The table below lists the mean nearest-neighbour distance and lattice parameter c of 9 crystals of space group Pnma that contain selenium, as calculated with PBE+D3(BJ) in VASP.

```
crystal	mean nearest-neighbour distance (Å)	c (Å)
ScSbSe3	2.69	10.70
MoTeSe	2.62	12.95
Bi2Se3	2.81	11.43
Sb2Se3	2.69	11.31
In2Se3	2.61	10.37
P2Se3	2.33	12.26
GaSbSe3	2.47	10.08
As2Se3	2.48	10.74
BiSeCl	2.84	11.66
```

The smallest lattice parameter c was calculated for GaSbSe3, 10.08 Å, whereas MoTeSe reaches the largest lattice parameter c in the set, 12.95 Å. No tendency linking the lattice parameter c to the mean nearest-neighbour distance could be identified from these data. For the subset of 3 crystals that contain antimony, the average lattice parameter c amounts to 10.70 Å, whereas the other crystals average 11.57 Å.